Results for crystals of space group Pm-3m: shortest interatomic distance and density

Below you find the shortest interatomic distance and density for 11 crystals of space group Pm-3m. The numbers are calculated values. We used PBEsol in the unnamed code. The mean atomic mass is listed for comparison. It is worked out from the formula alone.

```
crystal,mean atomic mass (u),shortest distance (Å),density (g/cm³)
Pt,195,2.588,18.7
Ba3PbO,127,2.707,6.7
Sr3AsN,70,2.520,4.6
Ca3PbO,69,2.400,5.2
Ca3SnO,51,2.387,3.9
Fe4N,47,1.845,7.9
MgNi3C,42,1.886,6.6
Ca3GeO,42,2.335,3.4
Mg3SnO,42,2.173,4.2
Mn3SiN,41,1.838,6.9
VN,32,1.951,5.5
```

The largest shortest interatomic distance belongs to Ba3PbO (2.707 Å). The smallest shortest interatomic distance belongs to Mn3SiN (1.838 Å). Compare the shortest interatomic distance with the mean atomic mass. On the whole, a larger shortest interatomic distance comes with a higher mean atomic mass. Take Ca3GeO and Fe4N. The shortest interatomic distance of Ca3GeO is larger, 2.335 Å against 1.845 Å. But its mean atomic mass is lower, 42 u against 47 u. The mean shortest interatomic distance is 2.038 Å for the 4 crystals that contain nitrogen. It is 2.354 Å for all the others.